For 7 crystals of the CdI2 type, I calculated band gap, bulk modulus, Poisson's ratio and lattice parameter a with rVV10 in the unnamed code, and the table collects them.

\begin{tabular}{lrrrr}
\hline
crystal & band gap (eV) & bulk modulus (GPa) & Poisson's ratio & a (Å) \\
\hline
SiO2 & 5.60 & 90.84 & 0.2478 & 2.7144 \\
MoSe2 & 0.00 & 47.71 & 0.2639 & 3.3508 \\
SiS2 & 1.31 & 45.85 & 0.2343 & 3.3265 \\
MoTe2 & 0.00 & 39.87 & 0.2723 & 3.5826 \\
SiSe2 & 0.30 & 39.67 & 0.2478 & 3.5492 \\
MgCl2 & 5.11 & 24.65 & 0.2725 & 3.6568 \\
SnCl2 & 1.89 & 19.84 & 0.3177 & 4.2886 \\
\hline
\end{tabular}

The highest bulk modulus in the table belongs to SiO2 at 90.84 GPa, and the lowest to SnCl2 at 19.84 GPa. Mostly, the crystals with a larger lattice parameter a show a lower bulk modulus. Against the tendency, MoSe2 and SiS2 stand the other way round in bulk modulus: MoSe2 has the larger lattice parameter a (3.3508 Å vs. 3.3265 Å), but a bulk modulus of 47.71 GPa, which is higher than 45.85 GPa.